## Nitrogen vacancies, with calculated outward shift of the neighbours, maximum gap near the Fermi level and defect formation energy

Calculations with PBE in VASP gave the outward shift of the neighbours, maximum gap near the Fermi level and defect formation energy of the 7 nitrogen vacancies listed here.

```
crystal	crystal structure	defect	mean outward shift of neighbours (Å)	max. gap near the Fermi level (eV)	defect formation energy (eV)
Si3Ge3N8	P-6	N vacancy (next to 3 Si), cell of 27 atoms	-0.070	2.0	5.413
Al2GaN3	P3m1	N vacancy (site 1 of 6), cell of 47 atoms	-0.062	1.9	3.620
Si3GeSn2N8	Pm	N vacancy (site 8 of 8), cell of 27 atoms	-0.013	1.2	4.644
Ga2InN3	P3m1	N vacancy (site 2 of 6), cell of 35 atoms	-0.003	0.7	3.115
YSc2InN4	I-4m2	N vacancy (next to 1 In, 3 Sc and 2 Y), cell of 31 atoms	0.041	0.4	2.768
Sc6GaIn2N9	P-31m	N vacancy (site 1 of 3), cell of 35 atoms	0.054	0.7	2.038
GaIn3N4	Pm	N vacancy (site 3 of 8), cell of 31 atoms	0.069	0.5	1.968
```

A larger outward shift of the neighbours mostly went together with a lower defect formation energy. The tendency did not hold for the N vacancy in Si3GeSn2N8 and the N vacancy in Al2GaN3. With a larger outward shift of the neighbours (-0.013 Å against -0.062 Å), the N vacancy in Si3GeSn2N8 nevertheless had the higher defect formation energy of the two (4.644 eV against 3.620 eV). Taken separately, the 4 crystals that contain indium averaged 0.040 Å in outward shift of the neighbours, while the others averaged -0.048 Å. The energies listed were for neutral defects, where atoms were exchanged with the pure elements.